Listed below are the maximum atomic spin moment, density of states near the Fermi level and work function of 8 films with (110) faces. None of the values is taken from experiment: each was calculated with r2SCAN+rVV10, with VASP used for the runs. Prior to these calculations, each crystal structure was relaxed with PBEsol.

| crystal | crystal structure | film | max. spin moment of an atom (μB) | DOS within 0.2 eV of the Fermi level (states/eV per atom) | work function (eV) |
|---|---|---|---|---|---|
| GdC2(110) | I4/mmm | 13.0 Å | 6.8 | 0.3 | 2.557 |
| MnCo2Sb(110) | Heusler | 8.4 Å | 3.9 | 0.5 | 4.468 |
| MnFeNi(110) | I4mm | 3.4 Å | 3.9 | 0.6 | 4.446 |
| TiFeRu2(110) | – | 9 Å, Fe at the surface | 3.3 | 0.6 | 4.636 |
| MnNi2Sb(110) | Heusler | 4.2 Å | 4.1 | 0.6 | 4.379 |
| MnCdCoSi(110) | P4mm | 5.8 Å | 3.7 | 0.6 | 4.571 |
| MnNi2Sn(110) | Heusler | 4.2 Å | 4.0 | 0.7 | 4.455 |
| FeNi(110) | P4/mmm | 7.0 Å | 3.1 | 0.9 | 4.681 |

The largest work function in the table is found for FeNi(110), at 4.681 eV, and the smallest work function for GdC2(110), at 2.557 eV. The maximum atomic spin moment and the work function are seen to move in opposite directions in most cases, so that crystals with a larger maximum atomic spin moment tend to show a smaller work function. The trend does not hold for MnNi2Sn(110) and MnFeNi(110): although MnNi2Sn(110) has the larger maximum atomic spin moment of the two (4.0 μB against 3.9 μB), its work function of 4.455 eV is larger than the 4.446 eV of MnFeNi(110).